**Films that contain nitrogen: calculated work function and mean nearest-neighbour distance**

The table below summarises the work function and mean nearest-neighbour distance of 12 films that contain nitrogen. All values were obtained from PBEsol calculations performed in the unnamed plane-wave code.

```
crystal           crystal structure                   film  work function (eV)  mean nearest-neighbour distance (Å)
CaPdBN(100)                  P4/nmm                  9.3 Å                 3.2                                1.821
Ta2V3CN4(110)                I4/mmm                  8.4 Å                 3.5                                2.032
Sc4AlN5(100)                   C2/m                  4.5 Å                 3.5                                1.958
TaNbN(11-20)                   P3m1                  7.7 Å                 3.7                                2.082
Y2Sc3In5N10(010)                  –  8 Å, Y at the surface                 3.7                                2.210
TiMoN(100)                     Imma                  6.2 Å                 3.8                                2.004
V2N3(10-10)                   P-3m1                  4.8 Å                 3.9                                1.657
Hf5N4(10-11)                   R-3m                  8.2 Å                 3.9                                2.153
TaNb2N3(11-20)                P-6m2                  8.8 Å                 4.3                                2.138
MoN(11-20)                  WC type                 12.8 Å                 4.4                                2.126
V8N(100)                   P4_2/mnm                  4.3 Å                 4.6                                2.140
GeN2(110)                      Pa-3                  9.9 Å                 5.0                                1.583
```

The largest mean nearest-neighbour distance in the table belongs to Y2Sc3In5N10(010) (2.210 Å), and the smallest to GeN2(110) (1.583 Å). Comparison of the mean nearest-neighbour distance with the work function reveals no consistent trend across these crystals.